Calculated values of the elastic constant C33, elastic constant C13, density and Debye temperature for 13 crystals of three elements are summarized below. The calculations used PET-OMat-S as implemented in UPET.

| crystal | C33 (GPa) | C13 (GPa) | density (g/cm³) | elastic Debye temperature (K) |
|---|---|---|---|---|
| SrPH (R3m) | 50 | 21 | 3.15 | 307.9 |
| Al4InSb5 (R3m) | 91 | 23 | 4.40 | 250.2 |
| Cu2NCl (P3m1) | 80 | 24 | 4.94 | 280.6 |
| SrZnO2 (P4/mmm) | 150 | 25 | 5.38 | 414.1 |
| LaCd2Ge2 (P-3m1) | 79 | 38 | 6.66 | 187.8 |
| In2Cu2Bi (P3m1) | 73 | 48 | 8.60 | 133.5 |
| Ti2SnB (P6_3/mmc) | 232 | 54 | 5.79 | 475.0 |
| ScIn3Pt2 (R3m) | 117 | 72 | 9.59 | 186.4 |
| Co4NiRh (P3m1) | 367 | 83 | 9.51 | 481.8 |
| CoPdGe (P4/nmm) | 262 | 140 | 9.51 | 309.7 |
| HfTiRu3 (P4mm) | 264 | 142 | 11.18 | 320.0 |
| NbGaNi2 (P4/mmm) | 220 | 145 | 8.74 | 398.2 |
| Ta3NbNi8 (P3m1) | 344 | 154 | 11.87 | 363.7 |

The density ranges from 3.15 g/cm³ for SrPH to 11.87 g/cm³ for Ta3NbNi8. Crystals with a higher density tend to have a higher elastic constant C13 as well, although the trend is not strict. ScIn3Pt2 runs against this trend. Its density is higher than that of NbGaNi2 (9.59 g/cm³ against 8.74 g/cm³), yet its elastic constant C13 is lower (72 GPa against 145 GPa). With almost equal densities (9.59 g/cm³ for ScIn3Pt2, 9.51 g/cm³ for CoPdGe), the two crystals still differ distinctly in elastic constant C13: 72 GPa against 140 GPa.